### Point defects in crystals that contain sulfur: defect formation energy and maximum shift of a host atom

Calculated defect formation energy and maximum shift of a host atom of 12 point defects in crystals that contain sulfur. Method r2SCAN+D3(BJ), program VASP 6.6.1.

\begin{tabular}{lrrrr}
\hline
crystal & crystal structure & defect & defect formation energy (eV) & max. shift of a host atom (Å) \\
\hline
NbMoSe2S2 & P3m1 & S-on-Mo antisite, cell of 24 atoms & 5.86 & 0.12 \\
MoSeS & P-6m2 & S-on-Mo antisite (next to 6 Se), cell of 24 atoms & 5.52 & 0.10 \\
Hf2SnS6 & P-3m1 & S vacancy (site 1 of 3), cell of 35 atoms & 4.66 & 0.07 \\
TaW3S8 & Pmm2 & S vacancy (site 4 of 4), cell of 23 atoms & 3.15 & 0.12 \\
SiS2 & Ibam & Si vacancy, cell of 35 atoms & 2.50 & 0.93 \\
Bi3Sb3Se4S2 & P3m1 & Se vacancy (site 1 of 4), cell of 35 atoms & 1.47 & 0.41 \\
HfSnTe3S & Pm & S-on-Sn antisite, cell of 24 atoms & 1.35 & 0.34 \\
HfTiSe2S2 & Pm & Se-on-S antisite (next to 2 Hf and 1 Ti), cell of 24 atoms & 0.51 & 0.04 \\
Nb2Se3S & P3m1 & B interstitial, cell of 25 atoms & 0.42 & 0.16 \\
ZrWMo2S8 & Pmm2 & W-on-Mo antisite (site 2 of 2), cell of 24 atoms & 0.23 & 0.01 \\
PtSeS & P3m1 & S-on-Se antisite (site 2 of 3), cell of 36 atoms & -0.12 & 0.08 \\
ZrSeS & P3m1 & F interstitial, cell of 28 atoms & -1.85 & 0.89 \\
\hline
\end{tabular}

The highest defect formation energy belongs to the S-on-Mo antisite in NbMoSe2S2 at 5.86 eV, the lowest defect formation energy to the F interstitial in ZrSeS at -1.85 eV. Here, knowing maximum shift of a host atom says little about defect formation energy. Averaged over the 3 crystals that contain molybdenum, defect formation energy is 3.87 eV. The remaining crystals average 1.34 eV.

Neutral defects only, with energies taken relative to the pure elements as the source and sink of atoms.